Calculated values (LDA, VASP) of the work function and density of states near the Fermi level are tabulated for 8 films that contain barium. Geometries: relaxed earlier with PBEsol.

```
crystal	crystal structure	film	work function (eV)	DOS within 0.2 eV of the Fermi level (states/eV per atom)
BaMn2Sb2(101)	I4/mmm	8.4 Å	3.4	0.8
BaTl2(10-11)	P6_3/mmc	8.0 Å	3.4	0.8
BaRu2As2(101)	I4/mmm	11.8 Å	4.5	0.7
Ba2N(11-20)	R-3m	5.9 Å	2.3	0.6
BaNiAgP2(100)	I-4m2	8.2 Å	4.1	0.6
Ba2Ag2CS(11-20)	P-6m2	6.4 Å	3.4	0.6
BaCu2As2(100)	I4/mmm	10.5 Å	4.1	0.5
BaSrSi4(100)	I-4m2	9.0 Å	3.2	0.4
```

The density of states near the Fermi level does not follow the work function in any clear way here.